The table holds 11 crystals that contain aluminium with their Debye temperature, density and longitudinal speed of sound, all calculated with PBE using VASP 6.6.1.

```
crystal              elastic Debye temperature (K)  density (g/cm³)  longitudinal speed of sound (km/s)
Al2In3Sb3As2 (Imm2)                            238            4.879                                 4.0
AlIn2SbAs2 (I-4m2)                             243            4.961                                 4.1
GaAlSb2 (P-4m2)                                264            4.687                                 4.3
Al2In2SbAs2P (Pm)                              288            4.495                                 4.6
ZrAlCu2 (Heusler)                              356            6.666                                 5.3
Al3GaIn2P6 (P31m)                              401            3.474                                 6.1
AlWCN (P3m1)                                   443            8.190                                 6.2
InAlN2 (P-4m2)                                 538            5.377                                 7.0
AlGaPN (Pmm2)                                  551            3.792                                 7.3
LaYAl2O6 (P4/mmm)                              707            5.888                                 7.9
ScAlN2 (R3m)                                   603            3.281                                 8.5
```

The density of AlWCN, 8.190 g/cm³, is the highest density here, while that of ScAlN2, 3.281 g/cm³, is the lowest density. In these crystals the density and the longitudinal speed of sound look unrelated. Averaged over the 3 crystals that contain phosphorus, the density is 3.920 g/cm³. For the rest it is 5.491 g/cm³.